# Densities of crystals of space group Fm-3m that contain nitrogen, calculated values

The table lists the densities of 10 crystals of space group Fm-3m that contain nitrogen, calculated with PBEsol in VASP. Mean atomic mass is included as a quantity fixed by the formula, independent of the calculations.

\begin{tabular}{lrr}
\hline
crystal & density (g/cm³) & mean atomic mass (u) \\
\hline
ZrHf6InN8 & 12.495 & 86.81 \\
Cu6Br3N & 6.375 & 63.50 \\
Sr6BiSbN2 & 5.343 & 88.45 \\
Sr6BiAsN2 & 5.187 & 83.76 \\
Sr6BiPN2 & 4.965 & 79.37 \\
Na6I3N & 2.954 & 53.26 \\
K6I3N & 2.461 & 62.93 \\
NaNF6 & 2.172 & 18.87 \\
K6Br3N & 2.133 & 48.83 \\
K6NCl3 & 1.674 & 35.49 \\
\hline
\end{tabular}

In general, the density is higher where the mean atomic mass is higher, although the trend is not strict. The tendency does not hold for Sr6BiAsN2 compared with Cu6Br3N. Although the mean atomic mass of Sr6BiAsN2 is higher, 83.76 u as opposed to 63.50 u, its density of 5.187 g/cm³ is lower than the 6.375 g/cm³ of Cu6Br3N. The lower density of Sr6BiAsN2 relative to Cu6Br3N arises despite its heavier atoms. The explanation lies wholly in the space each atom occupies: 26.8 Å³ for Sr6BiAsN2 and 16.5 Å³ for Cu6Br3N. Averaged over the 3 crystals that contain potassium, the density is 2.089 g/cm³. For the remaining crystals the mean is 5.642 g/cm³. The density increases monotonically along the series Sr6BiPN2 4.965 g/cm³, Sr6BiAsN2 5.187 g/cm³, Sr6BiSbN2 5.343 g/cm³, in which only one element changes down its group.